**Films that contain zirconium: surface energy and mean nearest-neighbour distance**

Using UPET at the PET-MAD-S 1.6 level, we obtain the surface energy and mean nearest-neighbour distance for 16 films that contain zirconium. The table below summarizes them.

| crystal | crystal structure | film | surface energy (J/m²) | mean nearest-neighbour distance (Å) |
|---|---|---|---|---|
| ZrGe2(001) | Cmcm | 3.8 Å | 1.25 | 2.6117 |
| ZrSiC2(11-20) | R3m | 6.6 Å | 1.38 | 1.9161 |
| LuZrAu4(100) | C2/m | 13.3 Å | 1.45 | 2.8908 |
| ZrTiN2(110) | P4/mmm | 4.5 Å | 1.52 | 2.1295 |
| Zr2HfN3(110) | I4/mmm | 4.5 Å | 1.59 | 2.2412 |
| Zr2HfCN2(010) | Immm | 6.9 Å | 1.68 | 2.2398 |
| Zr3Al(111) | Cu3Au type | 5.0 Å | 1.72 | 2.9210 |
| ZrCuSiAs(100) | P4/nmm | 9.1 Å | 1.77 | 2.5220 |
| ZrTi(10-10) | P-3m1 | 5.3 Å | 1.79 | 2.7763 |
| Zr2S(11-20) | CdI2 type | 10.6 Å | 1.80 | 2.5516 |
| Zr3CN2(010) | Immm | 4.6 Å | 1.81 | 2.2463 |
| ZrAl2(10-10) | P6_3/mmc | 13.7 Å | 1.83 | 2.7480 |
| Zr2Zn(100) | I4/mmm | 4.9 Å | 1.87 | 2.8462 |
| ZrTaN2(010) | C2/m | 4.6 Å | 2.63 | 2.0738 |
| ZrBeB(11-20) | P-6m2 | 6.8 Å | 2.92 | 2.0785 |
| ZrTa4C5(100) | C2/m | 9.1 Å | 3.64 | 2.1164 |

Zr3Al(111) shows the largest mean nearest-neighbour distance in the table (2.9210 Å), while ZrSiC2(11-20) shows the smallest (1.9161 Å). The mean nearest-neighbour distance does not follow the surface energy in any evident way here.